This memo covers 16 point defects in crystals that contain nitrogen. Their defect formation energy and outward shift of the neighbours were calculated with VASP 6.6.1 using PBEsol, and the results are tabulated below.

```json
[
  {"crystal": "Ga2InN3", "crystal structure": "P3m1", "defect": "Ga vacancy (site 2 of 2), cell of 23 atoms", "defect formation energy (eV)": 6.9, "mean outward shift of neighbours (Å)": 0.24},
  {"crystal": "GaIn3N4", "crystal structure": "P3m1", "defect": "In-on-Ga antisite (site 2 of 2), cell of 48 atoms", "defect formation energy (eV)": 0.6, "mean outward shift of neighbours (Å)": 0.16},
  {"crystal": "TaNb2N3", "crystal structure": "R32", "defect": "Ta vacancy, −1% biaxial strain in the (0001) plane, cell of 23 atoms", "defect formation energy (eV)": 3.8, "mean outward shift of neighbours (Å)": 0.12},
  {"crystal": "Nb2CN", "crystal structure": "P-3m1", "defect": "Nb vacancy, cell of 35 atoms", "defect formation energy (eV)": 4.1, "mean outward shift of neighbours (Å)": 0.08},
  {"crystal": "Ti2CN", "crystal structure": "P-3m1", "defect": "Ti vacancy (next to 3 C and 3 N), cell of 47 atoms", "defect formation energy (eV)": 6.6, "mean outward shift of neighbours (Å)": 0.06},
  {"crystal": "Y2ScAlN4", "crystal structure": "R3m", "defect": "N vacancy (next to 6 Y), cell of 31 atoms", "defect formation energy (eV)": 3.8, "mean outward shift of neighbours (Å)": 0.05},
  {"crystal": "Nb7MoN8", "crystal structure": "Pmm2", "defect": "Nb vacancy (site 2 of 5), cell of 31 atoms", "defect formation energy (eV)": 2.4, "mean outward shift of neighbours (Å)": 0.04},
  {"crystal": "Ti2NbMoN4", "crystal structure": "P3m1", "defect": "Nb-on-Ti antisite (site 1 of 2), cell of 32 atoms", "defect formation energy (eV)": 0.7, "mean outward shift of neighbours (Å)": 0.02},
  {"crystal": "Si3Ge3N8", "crystal structure": "R-3m", "defect": "N vacancy (next to 2 Ge and 2 Si), cell of 27 atoms", "defect formation energy (eV)": 3.3, "mean outward shift of neighbours (Å)": -0.02},
  {"crystal": "HfTaNb2N4", "crystal structure": "P3m1", "defect": "Ta-on-Hf antisite, cell of 32 atoms", "defect formation energy (eV)": 1.4, "mean outward shift of neighbours (Å)": -0.02},
  {"crystal": "Ti2AlN", "crystal structure": "P6_3/mmc", "defect": "Al-on-Ti antisite, cell of 32 atoms", "defect formation energy (eV)": 2.0, "mean outward shift of neighbours (Å)": -0.03},
  {"crystal": "AlGa5N6", "crystal structure": "Cm", "defect": "Al-on-Ga antisite (site 3 of 5), cell of 24 atoms", "defect formation energy (eV)": -1.7, "mean outward shift of neighbours (Å)": -0.04},
  {"crystal": "Al5GaN6", "crystal structure": "P3m1", "defect": "Al-on-Ga antisite, cell of 48 atoms", "defect formation energy (eV)": -1.8, "mean outward shift of neighbours (Å)": -0.04},
  {"crystal": "Y2Sc2InN5", "crystal structure": "R3m", "defect": "Sc-on-Y antisite (site 1 of 2), cell of 30 atoms", "defect formation energy (eV)": -0.3, "mean outward shift of neighbours (Å)": -0.07},
  {"crystal": "B5P4N", "crystal structure": "Cm", "defect": "B vacancy (site 1 of 5), cell of 29 atoms", "defect formation energy (eV)": 3.4, "mean outward shift of neighbours (Å)": -0.08},
  {"crystal": "AlGaIn2N4", "crystal structure": "I-4", "defect": "Al-on-In antisite (site 2 of 2), cell of 32 atoms", "defect formation energy (eV)": -2.5, "mean outward shift of neighbours (Å)": -0.20}
]
```

A higher defect formation energy tends to go with a larger outward shift of the neighbours, although not in every case. Compare the B vacancy in B5P4N with the In-on-Ga antisite in GaIn3N4: defect formation energy 3.4 eV against 0.6 eV, outward shift of the neighbours -0.08 Å against 0.16 Å. Here the higher defect formation energy comes with a smaller outward shift of the neighbours, contrary to the tendency.

Of the crystals listed, the Ga vacancy in Ga2InN3 has the largest outward shift of the neighbours (0.24 Å) and the Al-on-In antisite in AlGaIn2N4 the smallest (-0.20 Å). The 5 crystals that contain aluminium have a mean outward shift of the neighbours of -0.05 Å, against 0.05 Å for the remainder.